In SevenNet, with SevenNet-0+D3(BJ), the density, maximum zone-centre phonon frequency without LO shift and mean nearest-neighbour distance were calculated for 15 crystals that contain silicon, and the table reports the results. Mean atomic masses in the table follow directly from the formulas and are not results of the calculations.

| crystal | density (g/cm³) | max. phonon at Γ, no LO shift (cm⁻¹) | mean nearest-neighbour distance (Å) | mean atomic mass (u) |
|---|---|---|---|---|
| SiSnCO6 (P2) | 3.5 | 1185 | 1.5272 | 28 |
| TiSiO4 (F222) | 2.3 | 1099 | 1.6896 | 23 |
| Al2SiGeO7 (Cm) | 3.8 | 1098 | 1.7089 | 24 |
| LaAlSi2O7 (C2/m) | 4.4 | 1051 | 1.7121 | 30 |
| HfSiN2O (Cc) | 5.5 | 985 | 1.7246 | 50 |
| LuScSi2O7 (C2) | 4.9 | 1081 | 1.7284 | 35 |
| HfSiO4 (I4_1/a) | 7.7 | 851 | 1.7392 | 45 |
| Ag2Si2O5 (P2) | 4.4 | 1115 | 1.7830 | 39 |
| SiGeO4 (Cmmm) | 5.2 | 893 | 1.8140 | 27 |
| SnSiO4 (I4_1md) | 5.8 | 849 | 1.8154 | 35 |
| La2SiGeO7 (Cm) | 4.8 | 939 | 1.8176 | 45 |
| Cd4Si3GeN8 (P1) | 6.1 | 900 | 1.8859 | 45 |
| Hf2SiSnO8 (Cmm2) | 7.8 | 813 | 1.9235 | 53 |
| Si3Ge3As2P4 (Cm) | 3.8 | 454 | 2.3168 | 48 |
| CdCu2SiTe4 (I-42m) | 5.9 | 322 | 2.5742 | 97 |

At 7.8 g/cm³, the density of Hf2SiSnO8 is the highest in the set. That of TiSiO4, 2.3 g/cm³, is the lowest. Where the density is higher, the maximum zone-centre phonon frequency without LO shift is usually lower.

With a density of 5.5 g/cm³, HfSiN2O exceeds Si3Ge3As2P4 (3.8 g/cm³) in this respect, yet the maximum zone-centre phonon frequency without LO shift of HfSiN2O, 985 cm⁻¹, is higher than that of Si3Ge3As2P4, 454 cm⁻¹. The 3 crystals that contain hafnium have a mean density of 7.0 g/cm³, the others one of 4.6 g/cm³.